Computed mean nearest-neighbour distance, formation energy, maximum zone-centre phonon frequency without LO shift and density in crystals that contain scandium

Here I collect 12 crystals that contain scandium together with their mean nearest-neighbour distance, formation energy, maximum zone-centre phonon frequency without LO shift and density. All values come from my own MACE-MPA-0 calculations in MACE.

| crystal | structure | mean nearest-neighbour distance (Å) | formation energy (eV/atom) | max. phonon at Γ, no LO shift (cm⁻¹) | density (g/cm³) |
|---|---|---|---|---|---|
| BaSc2Si2O8 | P-3c1 | 1.7783 | −3.2943 | 1063.06 | 3.068 |
| CsScSO | Pmm2 | 2.3851 | −2.0215 | 372.34 | 3.366 |
| Sc2AlInS6 | R3 | 2.4726 | −1.2969 | 322.97 | 3.419 |
| ScInSe3 | P6_3/mmc | 2.6873 | −0.9728 | 287.20 | 4.821 |
| ScGa2InSe6 | Imm2 | 2.5564 | −0.7183 | 267.51 | 4.856 |
| ScNbSi2 | Pmc2_1 | 2.5345 | −0.6956 | 371.37 | 4.929 |
| ScGa3Cu4O8 | P-3m1 | 1.9136 | −1.7101 | 679.42 | 5.520 |
| La2ScAlO6 | Fm-3m | 2.0796 | −3.4967 | 768.23 | 6.102 |
| ScIn2BN4 | C2/m | 2.0593 | 0.0880 | 644.36 | 6.310 |
| Sc2ReO5 | P4/n | 2.0011 | −2.7674 | 755.90 | 6.418 |
| Y2ScAu3O6 | C2/m | 2.0969 | −2.3296 | 604.21 | 7.790 |
| ScPd3 | Cu3Au type | 2.8524 | −0.8506 | 193.33 | 9.213 |

On the whole, crystals with a higher formation energy have a lower maximum zone-centre phonon frequency without LO shift, though the rule is not strict. Not every pair fits. For ScIn2BN4 and Sc2AlInS6 the formation energy is 0.0880 eV/atom and −1.2969 eV/atom, the maximum zone-centre phonon frequency without LO shift 644.36 cm⁻¹ and 322.97 cm⁻¹, so ScIn2BN4 has the higher maximum zone-centre phonon frequency without LO shift in spite of its higher formation energy.